## Crystals of space group I-4 that contain oxygen compared by minimum direct gap and mean nearest-neighbour distance

Below are 9 crystals of space group I-4 that contain oxygen with their minimum direct gap and mean nearest-neighbour distance, all calculated with LDA using GPAW 26.7.0.

```
crystal,minimum direct gap (eV),mean nearest-neighbour distance (Å)
SrHfTiPbO6,2.626,2.084
SrTiSnPbO6,2.962,2.078
Zr2SiGeO8,4.275,1.784
Hf2SiGeO8,4.609,1.783
SiGeO4,4.810,1.649
LiGeBO4,5.012,1.578
MgSO4,5.634,1.546
BeSO4,7.350,1.496
BPO4,7.692,1.468
```

Sorting by mean nearest-neighbour distance reverses the order by minimum direct gap in every place. The largest mean nearest-neighbour distance belongs to SrHfTiPbO6, at 2.084 Å, and the smallest mean nearest-neighbour distance to BPO4, at 1.468 Å.